This table contains shear modulus, band gap and Debye temperature of 8 crystals of space group Cm. The values come from PBEsol calculations run in the unnamed plane-wave code.

```
crystal,shear modulus (GPa),band gap (eV),elastic Debye temperature (K)
CdAg2PbTeS3,12,0.0,164
Al6As5P,41,1.3,400
Mg2ZnCd3O6,27,0.4,311
AlIn2As2P,32,0.6,294
Cs2LiGaH5F,11,1.7,219
Zr3HfSi8,102,0.0,547
ZnHg3Te2S2,17,0.0,166
AlInBAs3,45,0.3,359
```

Crystals with a higher shear modulus tend to have a higher Debye temperature as well. Compared with Cs2LiGaH5F, CdAg2PbTeS3 has a higher shear modulus (12 GPa against 11 GPa) but a lower Debye temperature (164 K against 219 K), contrary to the tendency. The highest shear modulus in the table belongs to Zr3HfSi8 (102 GPa), the lowest to Cs2LiGaH5F (11 GPa).